## Computed lattice parameter c, band gap and mean nearest-neighbour distance of crystals of space group C222 that contain lead

We calculated lattice parameter c, band gap and mean nearest-neighbour distance for 6 crystals of space group C222 that contain lead. The runs used PBE in VASP 6.6.1. Results are in the table. The mean atomic mass is not a calculated result. It follows from the formula.

| crystal | mean atomic mass (u) | c (Å) | band gap (eV) | mean nearest-neighbour distance (Å) |
|---|---|---|---|---|
| GePb2O6 | 65 | 6.7355 | 0.658 | 1.90 |
| ZrPb2O6 | 67 | 6.8762 | 1.507 | 2.01 |
| ZnCd3PbTe4Se | 120 | 6.6653 | 0.263 | 2.77 |
| Si4Ge6SnPb | 73 | 5.8037 | 0.000 | 2.49 |
| Si2Ge3Pb | 80 | 5.8902 | 0.000 | 2.49 |
| AuPdPb8 | 196 | 6.9189 | 0.000 | 2.94 |

Crystals with a larger mean nearest-neighbour distance mostly have a higher mean atomic mass as well. AuPdPb8 has the largest mean nearest-neighbour distance in the table, at 2.94 Å. GePb2O6 has the smallest, at 1.90 Å.